Results for crystals that contain gadolinium: densities

The following 12 crystals that contain gadolinium were calculated with PET-OMat-S in UPET 0.3.1. The table gives their densities. No calculation is needed for the mean atomic mass, which is fixed by the formula.

| crystal | density (g/cm³) | mean atomic mass (u) |
|---|---|---|
| GdTl3 (Cu3Au type) | 11.452 | 192.6 |
| GdFe2 (cubic Laves) | 9.364 | 89.6 |
| GdNi2Si3 (P6/mmm) | 6.934 | 59.8 |
| GdYN2 (P-6m2) | 6.428 | 68.5 |
| GdN (WC type) | 9.214 | 85.6 |
| GdGa8Ru4 (I4/mmm) | 8.789 | 86.1 |
| GdGa (Cmcm) | 7.625 | 113.5 |
| Gd2Pd2Pb (P4/mbm) | 10.399 | 146.9 |
| GdNi5 (P6/mmm) | 9.152 | 75.1 |
| Gd3AlB (Pm-3m) | 6.604 | 101.9 |
| GdYPt2Sb2 (R3m) | 9.964 | 146.6 |
| GdMgNi4 (F-43m) | 8.030 | 69.4 |

There is a positive tendency: where the density is higher, the mean atomic mass is usually higher. The tendency does not hold for GdN and GdGa. Although GdN has a higher density (9.214 g/cm³ against 7.625 g/cm³), its mean atomic mass is lower (85.6 u against 113.5 u). GdGa is less dense than GdN although its atoms are heavier. The reason is the volume per atom, which is 24.716 Å³ for GdGa against 15.432 Å³ for GdN. GdNi5 and Gd3AlB also run against the tendency. The density of GdNi5 is higher, at 9.152 g/cm³ compared with 6.604 g/cm³, but its mean atomic mass, 75.1 u, is lower than that of Gd3AlB (101.9 u). The volume per atom explains why Gd3AlB is the less dense of the two despite its heavier atoms: 25.625 Å³ for Gd3AlB, compared with 13.630 Å³ for GdNi5. Across the table, GdTl3 is at the top end of the density range with 11.452 g/cm³, and GdYN2 is at the bottom end with 6.428 g/cm³.